# Comparing oxygen interstitials in crystals that contain oxygen by gap between filled and empty levels and defect formation energy

Here the calculated gap between filled and empty levels and defect formation energy are shown for 13 oxygen interstitials in crystals that contain oxygen. The values come from PBE calculations carried out in Quantum ESPRESSO.

```
crystal    crystal structure                            defect  gap between filled and empty levels (eV)  defect formation energy (eV)
ScNbO4                Cmc2_1  O interstitial, cell of 25 atoms                                     2.677                         0.463
Li4TiO4                 Cmcm  O interstitial, cell of 37 atoms                                     3.822                         1.034
SrTi2PbO6               Pmm2  O interstitial, cell of 31 atoms                                     2.252                         1.197
LiTaO3                   R-3  O interstitial, cell of 41 atoms                                     3.917                         1.254
YScTa2O8                  P2  O interstitial, cell of 25 atoms                                     3.736                         1.390
Lu2Si2O7                C2/m  O interstitial, cell of 34 atoms                                     4.059                         1.737
MgCdSn2O6                 R3  O interstitial, cell of 41 atoms                                     1.347                         1.818
Mg2TiGeO6                 R3  O interstitial, cell of 41 atoms                                     2.887                         1.905
Zr2HfTiO8              P-42m  O interstitial, cell of 25 atoms                                     3.140                         2.182
Al2SiO5                 Pnnm  O interstitial, cell of 33 atoms                                     3.026                         2.264
ZnGa2O4               spinel  O interstitial, cell of 29 atoms                                     1.367                         2.483
Ga2O3                   C2/m  O interstitial, cell of 31 atoms                                     1.775                         5.280
SiO2                P4_2/mnm  O interstitial, cell of 25 atoms                                     5.065                         5.540
```

The two ends of the gap between filled and empty levels column are the O interstitial in SiO2, whose value of 5.065 eV is the largest, and the O interstitial in MgCdSn2O6, whose value of 1.347 eV is the smallest. For these crystals, the gap between filled and empty levels does not follow the defect formation energy in any clear way. Taken together, the 3 crystals in the table that contain silicon have a mean gap between filled and empty levels of 4.050 eV. For the other crystals, the mean is 2.692 eV.

The defect energies are given for neutral defects, with atoms exchanged with the pure elements.